The table lists the minimum direct gap, ionisation energy and electron affinity of 7 films that contain sulfur, all calculated with HSE03 in VASP 6.6.1. The crystal structures had been relaxed with r2SCAN before these calculations.

| crystal | crystal structure | film | minimum direct gap (eV) | ionisation energy (eV) | electron affinity (eV) |
|---|---|---|---|---|---|
| SnPb4Te3S2(11-20) | R-3m | 8.8 Å | 1.5 | 4.92 | 3.5 |
| Cd2HgTeS2(11-20) | P3m1 | 8.6 Å | 1.7 | 5.80 | 4.1 |
| SnPb4TeS4(11-20) | R3m | 4.2 Å | 1.8 | 4.81 | 3.1 |
| CdHgSeS(11-20) | R3m | 6.4 Å | 1.8 | 6.03 | 4.2 |
| ZrSnS4(110) | Imma | 5.1 Å | 2.1 | 6.52 | 4.5 |
| CuInS2(110) | I-42d | 3.9 Å | 2.3 | 5.95 | 3.7 |
| Na2S(111) | antifluorite | 15.1 Å | 3.1 | 4.56 | 1.4 |

The minimum direct gap ranged from 1.5 eV for SnPb4Te3S2(11-20) to 3.1 eV for Na2S(111). The electron affinity and the minimum direct gap appeared unrelated across the table.